# Calculated electron affinity, surface energy, ionisation energy and band gap for films with (101) faces that contain oxygen

Here are electron affinity, surface energy, ionisation energy and band gap for 18 films with (101) faces that contain oxygen. None of these are measured. They were calculated with PBEsol in the unnamed code.

```
crystal        crystal structure    film  electron affinity (eV)  surface energy (J/m²)  ionisation energy (eV)  band gap (eV)
Ba3Lu2O6(101)             I4/mmm  12.6 Å                    1.37                  0.687                    4.09           2.72
HfO2(101)               P4_2/nmc   8.8 Å                    2.59                  1.231                    6.81           4.21
LaNbO4(101)               I4_1/a   4.9 Å                    2.54                  0.859                    6.90           4.35
ZrO2(101)               P4_2/nmc   8.8 Å                    3.17                  1.161                    6.81           3.65
TeO2(101)               P4_12_12   4.1 Å                    3.66                  0.275                    5.83           2.17
YVO4(101)                 I4_1/a  13.7 Å                    3.01                  1.007                    5.97           2.96
Ba3Sc2O6(101)             I4/mmm  12.1 Å                    1.74                  0.744                    4.28           2.54
GeO2(101)               P4_12_12   4.1 Å                    4.79                  0.335                    8.35           3.56
TiO2(101)               I4_1/amd   7.0 Å                    4.85                  0.519                    7.67           2.82
ZrSiO4(101)               I4_1/a  12.9 Å                    2.26                  1.643                    5.88           3.62
CaWO4(101)                I4_1/a   4.7 Å                    2.30                  0.499                    7.33           5.03
Bi2TeO2(101)              I4/mmm  11.4 Å                    3.38                  0.512                    3.96           0.58
CaMoO4(101)               I4_1/a   4.7 Å                    2.91                  0.460                    7.29           4.38
HfGeO4(101)               I4_1/a  13.2 Å                    2.83                  1.685                    6.25           3.42
LaZnPO(101)               P4/nmm   3.6 Å                    2.19                  0.766                    3.98           1.79
GdNbO4(101)               I4_1/a   4.7 Å                    2.35                  1.046                    5.21           2.86
BiVO4(101)                I4_1/a  14.0 Å                    3.71                  0.450                    5.99           2.28
ScVO4(101)                I4_1/a   8.8 Å                    3.89                  0.833                    6.55           2.65
```

- The band gap ranges from 0.58 eV for Bi2TeO2(101) to 5.03 eV for CaWO4(101).
- As a rule, a larger band gap comes with a higher ionisation energy. The rule is not strict.
- Compare ZrSiO4(101) with TiO2(101). ZrSiO4(101) has the larger band gap: 3.62 eV against 2.82 eV. Its ionisation energy is lower, though: 5.88 eV against 7.67 eV.
- Compare GeO2(101) and ZrSiO4(101). The band gap is almost equal (3.56 eV, 3.62 eV). The ionisation energy is not (8.35 eV, 5.88 eV).